The table lists the transverse speed of sound, bulk modulus and formation energy of 9 crystals of space group R32, calculated with PBEsol in the unnamed code.

| crystal | transverse speed of sound (km/s) | bulk modulus (GPa) | formation energy (eV/atom) |
|---|---|---|---|
| VW2N3 | 4.20 | 394.6 | -0.73 |
| GaInSe3 | 1.74 | 68.4 | -0.43 |
| Pd5Sn | 2.10 | 188.2 | -0.36 |
| GaInO3 | 3.29 | 189.8 | -1.74 |
| WTeO6 | 3.78 | 75.7 | -1.53 |
| YAlO3 | 4.02 | 181.9 | -3.18 |
| TaW2N3 | 3.58 | 390.4 | -0.64 |
| GaInS3 | 2.45 | 86.4 | -0.57 |
| Ti3Ta3Al2 | 2.42 | 150.2 | -0.17 |

The formation energy peaks at -0.17 eV/atom for Ti3Ta3Al2 and bottoms out at -3.18 eV/atom for YAlO3. The transverse speed of sound and the formation energy largely move in opposite directions. Compare VW2N3 with GaInO3: VW2N3 has the higher transverse speed of sound (4.20 km/s versus 3.29 km/s) but the higher formation energy (-0.73 eV/atom versus -1.74 eV/atom). GaInO3 -1.74 eV/atom, GaInS3 -0.57 eV/atom, GaInSe3 -0.43 eV/atom: each step moves one element down its group, and each step raises the formation energy.